Table of minimum optical phonon frequency and mean nearest-neighbour distance for crystals that contain phosphorus

Below are 12 crystals that contain phosphorus with their minimum optical phonon frequency and mean nearest-neighbour distance. The values come from calculations with LDA, run in SIESTA 5.4.2.

| crystal | structure | min. optical phonon at Γ (cm⁻¹) | mean nearest-neighbour distance (Å) |
|---|---|---|---|
| NbPBr | P-6m2 | 32.71 | 2.57 |
| LiIn3P2Te2 | P-4m2 | 31.10 | 2.59 |
| VPBr | P-6m2 | 42.94 | 2.44 |
| SbAsP2 | P1 | 88.11 | 2.44 |
| Mg3P | Cu3Au type | 97.70 | 2.96 |
| In3SbP2 | I-4m2 | 42.94 | 2.60 |
| Al3AsP2 | I-4m2 | 102.30 | 2.38 |
| KCd4P3 | R-3m | 44.46 | 2.64 |
| In3CuP2Te2 | P-4m2 | 41.44 | 2.54 |
| AgBiPI | R3m | 64.56 | 2.78 |
| TaPBr | P-6m2 | 31.47 | 2.56 |
| CdGeP2 | I-42d | 62.12 | 2.38 |

The minimum optical phonon frequency does not follow the mean nearest-neighbour distance in any clear way. The series VPBr 2.44 Å, NbPBr 2.57 Å, TaPBr 2.56 Å changes one element down a group. The mean nearest-neighbour distance neither rises nor falls all the way.